# Table of transverse speed of sound, effective hole mass and Young's modulus: crystals of three elements

We calculated the transverse speed of sound, effective hole mass and Young's modulus of 11 crystals of three elements with PBE, using VASP 6.6.1. The results are collected in the table.

```
crystal      structure  transverse speed of sound (km/s)  hole mass (mₑ)  Young's modulus (GPa)
SiSnC2           I-42d                              4.83           0.403                    302
ZrGeO4          P2_1/c                              4.22           1.941                    254
GeSnO4            Cmmm                              3.95           1.422                    252
HfPtGe    half-Heusler                              2.20           0.297                    161
LiAl5S8          F-43m                              3.82           0.845                     97
Ba4SeO3          Pm-3m                              2.38           1.199                     76
Zn2CdSe3          P3m1                              2.03           0.209                     56
LiPSe2              Cc                              1.91           0.578                     33
Na2NiO2         I4/mmm                              1.86           2.844                     22
CuAgBr2            R3m                              1.20           0.517                     20
CsK3Se6             Cm                              1.41           1.941                     18
```

On the whole, a higher transverse speed of sound goes together with a higher Young's modulus in this table. Compare LiAl5S8 with HfPtGe. The transverse speed of sound of LiAl5S8 is higher (3.82 km/s against 2.20 km/s), while its Young's modulus is lower (97 GPa against 161 GPa), contrary to the tendency. Of the crystals in the table, SiSnC2 has the highest transverse speed of sound (4.83 km/s) and CuAgBr2 the lowest (1.20 km/s).